Crystals that contain boron: band gap and effective hole mass

For 16 crystals that contain boron I ran PBE calculations in GPAW. The table shows the resulting band gap and effective hole mass.

```
crystal,band gap (eV),hole mass (mₑ)
HfB2O5 (P2_1/c),4.460,3.71
MgZrB2O6 (R-3),4.232,2.25
ZrCdB2O6 (R-3),3.837,1.22
PbBIF4 (F-43m),2.518,1.50
ScAl2BN4 (P3m1),2.361,1.03
B6Sb (R-3m),2.109,0.54
CuBS2 (I-42d),1.744,0.69
Cs2GaBSe6 (P2_1),1.677,1.67
B6PN5 (Cm),1.357,0.34
ScAl2BP4 (P3m1),0.825,0.50
AlGa2BP4 (Pm),0.821,0.31
B4P3N (Pmm2),0.703,0.30
AlBP2 (Pm),0.660,0.36
Al2GaB3P6 (Cm),0.636,0.32
InB3N4 (P-6m2),0.412,0.31
B2PN (Ima2),0.320,0.31
```

The effective hole mass ranges from 0.30 mₑ for B4P3N up to 3.71 mₑ for HfB2O5. As a rough trend, the entries with a larger effective hole mass also have a larger band gap. It doesn't hold for every pair. For Cs2GaBSe6 I get an effective hole mass of 1.67 mₑ and a band gap of 1.677 eV, for ScAl2BN4 an effective hole mass of 1.03 mₑ and a band gap of 2.361 eV, so Cs2GaBSe6 has the larger effective hole mass but its band gap is smaller. I get a mean effective hole mass of 2.39 mₑ for the 3 crystals that contain oxygen and 0.63 mₑ for all others.